Calculated maximum zone-centre phonon frequency without LO shift and volume per atom of crystals of two elements

The values below are calculated, not measured. They give the maximum zone-centre phonon frequency without LO shift and volume per atom of 6 crystals of two elements, from HSE12 runs in the unnamed code.

```
crystal	structure	max. phonon at Γ, no LO shift (cm⁻¹)	volume per atom (Å³)
Y2S3	P-3m1	312	23.31
AuSn	NiAs type	156	22.88
Ag5Sn	R32	154	18.55
AgPt	P4/nmm	180	16.19
Pt4Mo	I4/m	179	14.94
PtRh	P4/nmm	250	14.26
```

Y2S3 has the highest maximum zone-centre phonon frequency without LO shift in the table, 312 cm⁻¹. Ag5Sn has the lowest, 154 cm⁻¹. In this table, the volume per atom and the maximum zone-centre phonon frequency without LO shift show no clear relation.